This table covers 8 point defects in crystals that contain oxygen. For each crystal it gives gap between filled and empty levels, maximum atomic spin moment and defect formation energy. The values come from HSE06 calculations run in the unnamed plane-wave code.

| crystal | crystal structure | defect | gap between filled and empty levels (eV) | max. spin moment of an atom (μB) | defect formation energy (eV) |
|---|---|---|---|---|---|
| Lu2Si2O7 | P4_12_12 | Si vacancy, cell of 43 atoms | 3.1 | 0.8 | 13.490 |
| Ga4CdO7 | C2/c | Ga vacancy (site 2 of 2), cell of 23 atoms | 2.5 | 0.8 | 10.062 |
| CdSiSnO5 | C2/c | Cd vacancy, cell of 47 atoms | 1.6 | 0.9 | 6.043 |
| SrRuTeO6 | P312 | Te interstitial, cell of 28 atoms | 1.2 | 1.3 | 4.261 |
| LiH3C3N3ClO3 | R3m | H vacancy, cell of 27 atoms | 2.6 | 0.5 | 3.114 |
| Mg2V2O7 | C2/m | O vacancy (2-fold site), cell of 32 atoms | 2.9 | 0.7 | 2.237 |
| PdN2O6 | – | N vacancy, sheet, cell of 35 atoms | 3.1 | 0.3 | 2.104 |
| BaSc2Se4O12 | P-1 | Sc interstitial, cell of 39 atoms | 1.3 | 0.2 | -2.484 |

For the Si vacancy in Lu2Si2O7, the defect formation energy is 13.490 eV. No other crystal in the table reaches this value. At the other end, the Sc interstitial in BaSc2Se4O12 has the lowest defect formation energy, -2.484 eV. Crystals with a higher defect formation energy mostly have a larger maximum atomic spin moment as well. The Si vacancy in Lu2Si2O7 and the Te interstitial in SrRuTeO6 are an example of an exception. Although the defect formation energy of the Si vacancy in Lu2Si2O7 is higher, at 13.490 eV against 4.261 eV, its maximum atomic spin moment is smaller, at 0.8 μB against 1.3 μB.

Defect energies are given for atoms exchanged with the pure elements. The defects carry no charge.